Worked example with crystals that contain oxygen: mean nearest-neighbour distance and density

In this example, the chgnet package and CHGNet 0.3.0 were used to calculate the mean nearest-neighbour distance and density for 14 crystals that contain oxygen, and the results are collected in the table below. The column with the mean atomic mass is worked out from the formula and is not an output of the calculations.

<table>
<tr><th>crystal</th><th>structure</th><th>mean nearest-neighbour distance (Å)</th><th>mean atomic mass (u)</th><th>density (g/cm³)</th></tr>
<tr><td>Al2O3</td><td>C2/m</td><td>1.8028</td><td>20</td><td>3.505</td></tr>
<tr><td>Mg5ZnO6</td><td>P-6m2</td><td>2.0331</td><td>24</td><td>3.409</td></tr>
<tr><td>ZrSi3O8</td><td>P3</td><td>1.6531</td><td>25</td><td>2.223</td></tr>
<tr><td>Fe2OF3</td><td>Pmn2_1</td><td>1.9945</td><td>31</td><td>4.194</td></tr>
<tr><td>TiNb3O8</td><td>Immm</td><td>2.0194</td><td>38</td><td>5.301</td></tr>
<tr><td>HfTi2NbO8</td><td>C2/m</td><td>2.0135</td><td>41</td><td>5.889</td></tr>
<tr><td>Sr2MgTeO6</td><td>Fm-3m</td><td>2.1324</td><td>42</td><td>5.435</td></tr>
<tr><td>Zr2N2O</td><td>P1</td><td>2.1075</td><td>45</td><td>5.698</td></tr>
<tr><td>TaAlO4</td><td>R-3m</td><td>2.0215</td><td>45</td><td>7.809</td></tr>
<tr><td>NbAlSe2O2</td><td>Cmmm</td><td>2.1580</td><td>52</td><td>5.375</td></tr>
<tr><td>YTaO4</td><td>P-4m2</td><td>2.1127</td><td>56</td><td>7.900</td></tr>
<tr><td>ZrHf3O8</td><td>P-4m2</td><td>2.0668</td><td>63</td><td>9.142</td></tr>
<tr><td>Ba2LaSbO6</td><td>R-3</td><td>2.2212</td><td>63</td><td>6.309</td></tr>
<tr><td>LaLu2YO6</td><td>Pm</td><td>2.2455</td><td>67</td><td>7.963</td></tr>
</table>

Next, compare density and mean atomic mass. In this table, a higher density usually goes along with a higher mean atomic mass. Looking closely, HfTi2NbO8 and NbAlSe2O2 do not fit the pattern. The density is 5.889 g/cm³ for HfTi2NbO8 and 5.375 g/cm³ for NbAlSe2O2, while the mean atomic mass is 41 u for HfTi2NbO8 and 52 u for NbAlSe2O2, so the mean atomic mass of HfTi2NbO8 is lower. How can NbAlSe2O2 be less dense than HfTi2NbO8 when its atoms are heavier? Each atom takes up more room, 16.0 Å³ against 11.6 Å³. Since density is mean atomic mass over volume per atom, that difference in volume is what decides it. Look at TaAlO4 next to LaLu2YO6. Both have about the same density (7.809 g/cm³ against 7.963 g/cm³), but the mean atomic mass is 45 u for TaAlO4 and 67 u for LaLu2YO6. Looking down the column, ZrHf3O8 has the highest density in the table (9.142 g/cm³), while ZrSi3O8 has the lowest (2.223 g/cm³).